Lattice parameter a and maximum atomic spin moment of crystals of the Cu3Au type

revTPSS calculations in VASP 6.6.1 supply the lattice parameter a and maximum atomic spin moment for the 9 crystals of the Cu3Au type of this table.

| crystal | a (Å) | max. spin moment of an atom (μB) |
|---|---|---|
| MnAu3 | 4.05 | 4.11 |
| MnAg3 | 4.04 | 4.09 |
| Fe3Sn | 3.76 | 2.38 |
| Fe3As | 3.65 | 2.57 |
| MnCu3 | 3.63 | 3.64 |
| GaFe3 | 3.60 | 2.35 |
| Ni3Pt | 3.60 | 0.75 |
| Fe3Ge | 3.59 | 2.16 |
| Fe3Si | 3.53 | 2.11 |

At 4.05 Å, the lattice parameter a of MnAu3 is the largest in the table. That of Fe3Si, at 3.53 Å, is the smallest. Crystals with a larger lattice parameter a tend to have a larger maximum atomic spin moment, though not in every case.

One exception is Fe3Sn. It has a larger lattice parameter a than MnCu3, 3.76 Å against 3.63 Å, but a smaller maximum atomic spin moment, 2.38 μB against 3.64 μB. For the 3 crystals that contain manganese, the mean lattice parameter a comes to 3.91 Å. For the others it comes to 3.62 Å. A near match in lattice parameter a (3.60 Å for Ni3Pt, 3.59 Å for Fe3Ge) comes with a clear gap in maximum atomic spin moment (0.75 μB against 2.16 μB). With one element replaced by the next in its group, the lattice parameter a grows each time: Fe3Si 3.53 Å, Fe3Ge 3.59 Å, Fe3Sn 3.76 Å.